**Computed density, lattice parameter a and density of states near the Fermi level for a set of crystals of space group Pmn2_1**

The 9 crystals of space group Pmn2_1 below are listed with their density, lattice parameter a and density of states near the Fermi level, computed by PBE in Quantum ESPRESSO.

```
crystal,density (g/cm³),a (Å),DOS within 0.2 eV of the Fermi level (states/eV per atom)
ZrNiSi2,5.91,3.88,0.295
InNi2Sb,8.63,3.82,0.385
ZrTiSi2,4.96,3.73,0.299
Pt2SiGe,12.69,3.66,0.248
NiIrGe2,10.98,3.63,0.197
PdPtSiGe,10.49,3.61,0.245
MnCoAs2,7.87,3.46,0.858
Si2GeC,3.87,3.44,0.111
CoNiGe2,8.12,3.41,0.380
```

The density of states near the Fermi level does not follow the lattice parameter a in any consistent way here.